## Substitution energy and distance to the site's neighbours for point defects in crystals that contain sulfur

Each row holds one of 8 point defects in crystals that contain sulfur. The columns give the substitution energy and distance to the site's neighbours, calculated with r2SCAN+rVV10 in VASP 6.6.1.

```
crystal    crystal structure                      defect  substitution energy (eV)  mean distance to neighbours (Å)
Mo2Te2SeS               P3m1  Sb-doped, cell of 24 atoms                       3.4                           2.9209
NbMoSe3S                P3m1  In-doped, cell of 36 atoms                       3.7                           2.7535
WSeS                   P-6m2   P-doped, cell of 24 atoms                       1.7                           2.4262
NbWTe3S                 P3m1  As-doped, cell of 24 atoms                       0.6                           2.5468
GeSb4Te6S              P-3m1  Hg-doped, cell of 48 atoms                       0.4                           3.0940
W2Te2SeS                P3m1   P-doped, cell of 24 atoms                       1.1                           2.4177
NbW2SnS8               P-6m2  Se-doped, cell of 36 atoms                       0.5                           2.5941
TaS2                     R3m  Br-doped, cell of 24 atoms                      -0.2                           2.7046
```

The largest value of the substitution energy is 3.7 eV, for In-doped NbMoSe3S. The smallest is -0.2 eV, for Br-doped TaS2. The distance to the site's neighbours and the substitution energy show no clear relation in this table.